# Crystals of two elements: transverse speed of sound, shear modulus, elastic constant C12 and elastic constant C11

Below are calculated transverse speed of sound, shear modulus, elastic constant C12 and elastic constant C11 for 10 crystals of two elements. The values come from WC calculations run in SIESTA.

\begin{tabular}{lrrrr}
\hline
crystal & transverse speed of sound (km/s) & shear modulus (GPa) & C12 (GPa) & C11 (GPa) \\
\hline
VMn (CsCl type) & 4.143 & 131 & 137 & 541 \\
BAs (zinc blende) & 4.809 & 118 & 60 & 251 \\
LiH (rock salt) & 7.504 & 46 & 11 & 92 \\
LaS (rock salt) & 2.791 & 45 & 25 & 224 \\
AlAs (zinc blende) & 3.292 & 39 & 53 & 106 \\
MgTe (NiAs type) & 2.239 & 24 & 38 & 80 \\
In2S3 (R-3c) & 2.223 & 24 & 72 & 125 \\
NaH (rock salt) & 3.790 & 21 & 13 & 47 \\
KH (rock salt) & 2.712 & 11 & 6 & 31 \\
RbH (rock salt) & 1.696 & 8 & 3 & 25 \\
\hline
\end{tabular}

Across the table, transverse speed of sound and shear modulus largely rise together. LiH and VMn do not follow this: LiH has the higher transverse speed of sound (7.504 km/s against 4.143 km/s), but its shear modulus is lower (46 GPa against 131 GPa). NaH and LaS also depart from the trend. The transverse speed of sound of NaH is higher, 3.790 km/s compared with 2.791 km/s, but its shear modulus of 21 GPa is lower than the 45 GPa of LaS. The highest transverse speed of sound belongs to LiH and the lowest transverse speed of sound to RbH.